## Point defects in crystals that contain indium compared by density of states near the Fermi level and change in volume per atom

The density of states near the Fermi level and change in volume per atom of 8 point defects in crystals that contain indium were calculated with r2SCAN, using the unnamed code, and are collected in the table.

| crystal | crystal structure | defect | DOS within 0.4 eV of the Fermi level (states/eV per atom) | change in volume (%) |
|---|---|---|---|---|
| In2Pt | antifluorite | Co-doped, cell of 24 atoms | 0.43 | -1.38 |
| In2Ag9Sn | P2/m | Cu-doped, cell of 24 atoms | 0.29 | -1.33 |
| InRh | CsCl type | 12.5% Ni | 0.51 | -0.74 |
| Ga4In2Sb5As | Pm | 10% Sn | 0.11 | -0.35 |
| Ca3InO | Pm-3m | 8.33% Na | 0.47 | -0.29 |
| Sc6In2O | Fm-3m | Cd-doped, cell of 36 atoms | 1.01 | -0.12 |
| InAs | rock salt | 3.7% Si | 0.50 | -0.10 |
| In4Ag3Sb | Pm | 16.7% Pb | 0.35 | 4.32 |

The density of states near the Fermi level and the change in volume per atom appear unrelated for these crystals. Of all the entries, In4Ag3Sb with 16.7% Pb has the largest change in volume per atom, at 4.32 %. The smallest is that of Co-doped In2Pt, at -1.38 %.